We calculated the formation energy, density and volume per atom of 17 crystals of space group P3m1 that contain silver with PBEsol, using VASP 6.6.1. The results are collected in the table. Mind that the mean atomic mass is not calculated here. It is fixed by the chemical formula.

```
crystal         formation energy (eV/atom)  density (g/cm³)  mean atomic mass (u)  volume per atom (Å³)
ScAgSO                             -1.5175              4.8                 50.22                17.443
GaAgO2                             -0.9876              6.6                 52.40                13.171
AlAg                               -0.0484              6.9                 67.43                16.323
InCo3CuAg                           0.3547              9.8                 77.17                13.070
NiAg                                0.2108             10.1                 83.28                13.662
InCo3Cu3Ag3Pd2                      0.1941              9.3                 84.89                15.195
InCoCuAg                            0.1902              8.8                 86.29                16.296
Co2Ag5Pd2Sn3                       -0.0241             10.3                102.18                16.456
AgAuBrCl                           -0.1331              6.5                105.05                26.669
CoAg5Pd3Sn3                        -0.1154             10.5                106.14                16.760
CoCuAgBi                            0.5611             10.4                109.83                17.465
In5Ag9                              0.0750              9.3                110.35                19.637
In5Ni2Ag2Bi                        -0.0112              9.0                111.62                20.613
InCuAgAu                            0.0767             11.9                120.80                16.867
CuAgAu3Sn3                         -0.0854             11.2                139.81                20.690
AgAu6Sn5                            0.0408             12.4                156.94                21.064
Ag2Au7Sn3                          -0.0522             14.5                162.55                18.634
```

Crystals with a higher mean atomic mass mostly have a larger volume per atom as well. One exception is InCo3Cu3Ag3Pd2. Its mean atomic mass is higher than that of ScAgSO (84.89 u against 50.22 u), and still its volume per atom, at 15.195 Å³, is smaller than that of ScAgSO, at 17.443 Å³.

The mean volume per atom is 20.785 Å³ for the 5 crystals that contain gold and 16.341 Å³ for all others. No crystal in the table exceeds the volume per atom of AgAuBrCl, which is 26.669 Å³, and none falls below that of InCo3CuAg, which is 13.070 Å³. AgAuBrCl and CoAg5Pd3Sn3 have nearly the same mean atomic mass (105.05 u and 106.14 u) but clearly different volume per atom (26.669 Å³ and 16.760 Å³).